Here we compare 19 crystals that contain sodium in terms of their formation energy and mean nearest-neighbour distance. The values were computed with SevenNet-0, using SevenNet 0.13.0. The mean atomic mass is included for reference. It comes from the formula, not from the calculations.

| crystal | structure | formation energy (eV/atom) | mean nearest-neighbour distance (Å) | mean atomic mass (u) |
|---|---|---|---|---|
| NaAs | P2_12_12_1 | -0.388 | 2.751 | 49.0 |
| NaBiTe2 | R-3m | -0.577 | 3.203 | 121.8 |
| NaInO | half-Heusler | -0.632 | 2.649 | 51.3 |
| NaLi4Ag3S4 | P-43m | -0.790 | 2.625 | 41.9 |
| NaSrP | P-62m | -0.794 | 3.021 | 47.2 |
| NaAgO | I4/mmm | -0.845 | 2.184 | 49.0 |
| NaBiO3 | R-3c | -1.127 | 2.179 | 56.0 |
| NaHO | R3m | -1.317 | 1.408 | 13.3 |
| Na2V3Cl8 | R-3m | -1.438 | 2.555 | 37.1 |
| Na2Hf3Cl8 | R-3m | -1.506 | 2.627 | 66.5 |
| BaNaSnBiO6 | F-43m | -1.635 | 2.261 | 58.4 |
| NaIF2 | R-3m | -1.701 | 2.115 | 47.0 |
| BaNaZrBiO6 | F-43m | -2.190 | 2.279 | 55.7 |
| Na2CaSiO4 | I-42m | -2.446 | 1.909 | 22.3 |
| NaSbF6 | Fm-3m | -2.504 | 1.965 | 32.3 |
| NaAlO2 | R-3m | -2.575 | 2.057 | 20.5 |
| NaPF6 | R-3 | -2.690 | 1.725 | 21.0 |
| NaLaHfSnO6 | I-4 | -2.724 | 2.168 | 55.5 |
| NaLaZrHfO6 | F-43m | -3.121 | 2.231 | 52.8 |

Crystals with a larger mean nearest-neighbour distance mostly show a higher formation energy too, even if a few do not follow this pattern. One exception is NaLaZrHfO6: its mean nearest-neighbour distance of 2.231 Å is larger than that of NaHO (1.408 Å), but its formation energy, -3.121 eV/atom, is lower than the -1.317 eV/atom of NaHO.